Here you find 11 lutetium-doped crystals with their change in volume per atom and substitution energy, each calculated with SevenNet-0 in SevenNet.

\begin{tabular}{lrrrr}
\hline
crystal & crystal structure & defect & change in volume (\%) & substitution energy (eV) \\
\hline
TiN & rock salt & Lu-doped, cell of 32 atoms & 2.076 & 0.265 \\
Sc2Si2O7 & C2/m & Lu-doped, cell of 33 atoms & 1.103 & -0.600 \\
ScZrAgSe4 & Imma & Lu-doped, cell of 28 atoms & 0.948 & -0.323 \\
BaTiO3 & R3m & Lu-doped, cell of 45 atoms & 0.910 & -0.821 \\
ScNi2 & cubic Laves & Lu-doped, cell of 24 atoms & 0.875 & 0.064 \\
ZrAl3 & Cu3Au type & Lu-doped, cell of 32 atoms & 0.851 & 0.494 \\
La3Y & P6\_3/mmc & Lu-doped, cell of 24 atoms & -0.334 & 0.041 \\
BaZr2PbO6 & Pmm2 & Lu-doped, cell of 40 atoms & -0.808 & -0.110 \\
YTaBe2Si2 & P-3m1 & Lu-doped, cell of 24 atoms & -0.902 & 0.150 \\
La2O3 & Ia-3 & Lu-doped, cell of 40 atoms & -1.593 & -0.219 \\
ThTiB4 & Cmmm & Lu-doped, cell of 24 atoms & -2.205 & -0.136 \\
\hline
\end{tabular}

If you sort by substitution energy, the changes in volume per atom come out with no clear pattern. If you average the change in volume per atom over the 3 crystals that contain scandium, you get 0.975 %. For the remaining crystals you get -0.251 %. The change in volume per atom ranges from -2.205 % for Lu-doped ThTiB4 up to 2.076 % for Lu-doped TiN.